## Table of mean nearest-neighbour distance, elastic constant C13, density and elastic constant C11 for crystals of three elements

This table collects calculated mean nearest-neighbour distance, elastic constant C13, density and elastic constant C11 for 10 crystals of three elements, obtained with PET-OMat-S+D3(BJ) in UPET.

```
crystal            mean nearest-neighbour distance (Å)  C13 (GPa)  density (g/cm³)  C11 (GPa)
Ca2BiI (P3m1)                                     3.11       17.0              4.4       40.1
Ba4Bi2O (I4/mmm)                                  3.04       19.6              6.3       67.5
Mg5Te4Se (I-4)                                    2.68       35.1              3.8       51.1
HgCdSe2 (P3m1)                                    2.66       35.0              6.7       67.4
NaAgCl2 (R3m)                                     2.60       21.2              3.1       32.6
Be2BiI (P3m1)                                     2.47        0.3              5.8       65.5
InAuCl4 (R-3m)                                    2.30       12.9              5.0       18.6
YScN2 (I4_1/amd)                                  2.28       86.1              5.2      354.3
AgBS2 (I-42d)                                     2.08       83.5              4.8      144.0
CaReH9 (P6_3/mmc)                                 1.76       22.9              4.5       79.5
```

- Crystals with a higher elastic constant C11 mostly have a higher elastic constant C13 as well, though not without exception.
- Compare Ba4Bi2O and Mg5Te4Se: the elastic constant C11 is 67.5 GPa for Ba4Bi2O and 51.1 GPa for Mg5Te4Se, yet the elastic constant C13 of Ba4Bi2O, 19.6 GPa, is lower than that of Mg5Te4Se, 35.1 GPa.
- The tendency also fails for Be2BiI relative to NaAgCl2: despite a higher elastic constant C11 (65.5 GPa against 32.6 GPa), Be2BiI shows a lower elastic constant C13, namely 0.3 GPa against 21.2 GPa.